13 magnesium-doped crystals with their distance to the site's neighbours, change in volume per atom, substitution energy and maximum gap near the Fermi level, calculated with PBE in GPAW.

| crystal | crystal structure | defect | mean distance to neighbours (Å) | change in volume (%) | substitution energy (eV) | max. gap near the Fermi level (eV) |
|---|---|---|---|---|---|---|
| AlGa2As3 | I-4m2 | Mg-doped, cell of 30 atoms | 2.59 | 0.99 | 0.7 | 0.6 |
| ZnCu2GeSe4 | I-42m | Mg-doped, cell of 32 atoms | 2.57 | 2.33 | -1.3 | 0.4 |
| BaNa2Si4 | Ima2 | Mg-doped, cell of 28 atoms | 3.52 | -0.78 | 1.0 | 0.2 |
| AlInP2 | R3m | Mg-doped, cell of 28 atoms | 2.50 | -0.67 | 0.2 | 1.4 |
| Si3Ge2 | C2/m | Mg-doped, cell of 30 atoms | 2.58 | 2.00 | 1.9 | 0.3 |
| CaZn2As2 | P-3m1 | Mg-doped, cell of 30 atoms | 2.62 | 0.89 | -0.7 | 0.4 |
| Al2InAs3 | P3m1 | Mg-doped, −1% biaxial strain in the (0001) plane, cell of 24 atoms | 2.56 | 1.15 | 0.5 | 0.7 |
| NaLiC2 | Imm2 | Mg-doped, cell of 32 atoms | 2.23 | 1.73 | 1.2 | 2.9 |
| Cu2ZnSnS4 | I-4 | Mg-doped, cell of 32 atoms | 2.46 | 2.41 | -1.4 | 0.6 |
| RbLi2H3 | P-3m1 | Mg-doped, cell of 24 atoms | 2.08 | 0.34 | 0.9 | 2.5 |
| Si4Ge | Cm | Mg-doped, cell of 30 atoms | 2.59 | 1.88 | 2.0 | 0.4 |
| GaAlAs2 | R3m | Mg-doped, cell of 32 atoms | 2.57 | 0.90 | 0.7 | 0.6 |
| Li5CuCl6 | P3m1 | Mg-doped, cell of 36 atoms | 2.51 | 2.75 | 2.7 | 1.3 |

The largest maximum gap near the Fermi level belongs to Mg-doped NaLiC2 at 2.9 eV, the smallest maximum gap near the Fermi level to Mg-doped BaNa2Si4 at 0.2 eV. Maximum gap near the Fermi level tends to fall as distance to the site's neighbours rises in this table. Mg-doped AlGa2As3 and Mg-doped ZnCu2GeSe4 go against this. Mg-doped AlGa2As3 has the larger distance to the site's neighbours (2.59 Å against 2.57 Å) but a larger maximum gap near the Fermi level (0.6 eV against 0.4 eV). Likewise, Mg-doped CaZn2As2 has a larger distance to the site's neighbours than Mg-doped Si3Ge2 (2.62 Å against 2.58 Å) but a larger maximum gap near the Fermi level (0.4 eV against 0.3 eV). Mean maximum gap near the Fermi level: 2.2 eV for the 3 crystals that contain lithium, 0.6 eV for the rest. All defects are neutral. Energies assume exchange of atoms with the pure elements.